## Table of effective hole mass, effective electron mass and band gap for crystals of space group Imm2

We calculated the effective hole mass, effective electron mass and band gap of 9 crystals of space group Imm2 with LDA in VASP. The results are collected in the table below. The structures used here are not relaxed with the same method. They were relaxed earlier with r2SCAN.

```
crystal     hole mass (mₑ)  electron mass (mₑ)  band gap (eV)
ZnCd2Te2Se            0.10               0.043           0.35
Zn5TeSe3S             0.22               0.088           0.87
Ti2SiGeO8             1.59               1.199           1.29
HfSi2PbO8             1.69               0.289           1.42
LuYIn2O6              1.31               0.359           1.97
Hf2SiGeO8             1.69               0.434           2.39
HfSi2SnO8             1.57               0.348           2.92
ZrHfSi2O8             1.74               1.207           2.93
LuYAl2O6              1.02               0.766           4.39
```

LuYAl2O6 has the largest band gap, 4.39 eV. ZnCd2Te2Se has the smallest, 0.35 eV. Crystals with a larger band gap mostly have a larger effective electron mass as well. This is a tendency, not a strict rule. Compare HfSi2SnO8 and Ti2SiGeO8. HfSi2SnO8 has the larger band gap, 2.92 eV against 1.29 eV. Its effective electron mass, however, is smaller: 0.348 mₑ against 1.199 mₑ. The band gap of HfSi2SnO8 is 2.92 eV and that of ZrHfSi2O8 is 2.93 eV, almost the same. Their effective electron masses, 0.348 mₑ and 1.207 mₑ, differ clearly.

This type of calculation does not establish that all of these crystals can be made, and some of them have never existed outside calculations.